The band gaps in this table belong to 8 crystals of space group Pm-3m and result from calculations with HSE06 in VASP. All calculations use geometries relaxed beforehand with PBEsol. The formula alone fixes the mean atomic mass, so this column does not come from the calculations.

```
crystal   mean atomic mass (u)  band gap (eV)
Mg3ZnO4                   25.3            4.1
Ca3ZnO4                   31.2            2.7
Na4BrCl3                  34.8            6.2
Mg8SiGe3                  36.7            0.5
Cr3GaN                    47.9            0.0
Sr3ZnO4                   49.0            1.4
InNi3N                    61.0            0.0
La4SbP3                   96.3            0.2
```

Take the series Mg3ZnO4 4.1 eV, Ca3ZnO4 2.7 eV, Sr3ZnO4 1.4 eV: one element moves down its group, and the band gap goes down at every step. Sort the table by mean atomic mass, and the band gap mostly decreases along it. The tendency breaks for La4SbP3 and Cr3GaN. With 96.3 u against 47.9 u, the mean atomic mass of La4SbP3 is higher, yet its band gap (0.2 eV) is larger than that of Cr3GaN (0.0 eV).